Table of change in volume per atom and distance to the site's neighbours for point defects in crystals that contain oxygen

For 11 point defects in crystals that contain oxygen, the table gives change in volume per atom and distance to the site's neighbours as calculated with CHGNet 0.3.0 in the chgnet package.

| crystal | crystal structure | defect | change in volume (%) | mean distance to neighbours (Å) |
|---|---|---|---|---|
| SrFeNO2 | P4/mmm | 16.7% C | 0.482 | 1.80 |
| BaTiO3 | R3m | V-doped, cell of 35 atoms | -0.519 | 1.88 |
| TiIrO4 | Cmmm | H-doped, cell of 24 atoms | 0.096 | 1.92 |
| YScAl2O6 | R3 | Ge-doped, cell of 40 atoms | -0.824 | 1.95 |
| ZnCdO2 | Cm | 12.5% Cu | -1.887 | 2.04 |
| Cd4SiSnO8 | F-43m | 25% Al | -6.513 | 2.06 |
| HfWO4 | Cmmm | Cr-doped, cell of 24 atoms | -2.571 | 2.06 |
| HfNb3O8 | R-3m | 12.5% N | 0.224 | 2.15 |
| Mg4ZnO5 | C2/m | 25% Li | -1.013 | 2.18 |
| ZrTiPb2O6 | P4mm | 16.7% Cl | 36.027 | 2.51 |
| SrO | rock salt | Se-doped, cell of 32 atoms | 5.496 | 2.90 |

The distance to the site's neighbours is largest for Se-doped SrO and smallest for SrFeNO2 with 16.7% C, at 2.90 Å and 1.80 Å. No clear link between distance to the site's neighbours and change in volume per atom appears in these data.